The table lists the gap between filled and empty levels, outward shift of the neighbours, maximum shift of a host atom and defect formation energy of 6 point defects in crystals that contain oxygen, calculated with PBE in VASP 6.6.1.

| crystal | crystal structure | defect | gap between filled and empty levels (eV) | mean outward shift of neighbours (Å) | max. shift of a host atom (Å) | defect formation energy (eV) |
|---|---|---|---|---|---|---|
| MgZn2O3 | Cm | Mg vacancy (site 1 of 2), cell of 23 atoms | 0.0 | 0.212 | 0.22 | 7.93 |
| ScCuTeO | Pmm2 | Sc vacancy, cell of 31 atoms | 0.0 | 0.215 | 1.15 | 5.19 |
| MgSb2O6 | P4_2/mnm | Sb-on-Mg antisite, cell of 36 atoms | 0.0 | 0.089 | 0.14 | 6.06 |
| BiSbO4 | C2/c | Bi-on-Sb antisite, cell of 36 atoms | 1.8 | 0.105 | 0.14 | 2.35 |
| Mg4SiGeO8 | P3m1 | O vacancy (site 4 of 4), cell of 27 atoms | 2.8 | −0.264 | 0.28 | 4.07 |
| AlGaO3 | Cm | Ga-on-Al antisite (6-fold site), cell of 30 atoms | 2.9 | 0.064 | 0.09 | 2.97 |

The outward shift of the neighbours and the gap between filled and empty levels tend to move in opposite directions across the table. An exception is the Bi-on-Sb antisite in BiSbO4: its outward shift of the neighbours is larger than that of the Sb-on-Mg antisite in MgSb2O6 (0.105 Å against 0.089 Å), yet its gap between filled and empty levels is larger (1.8 eV against 0.0 eV).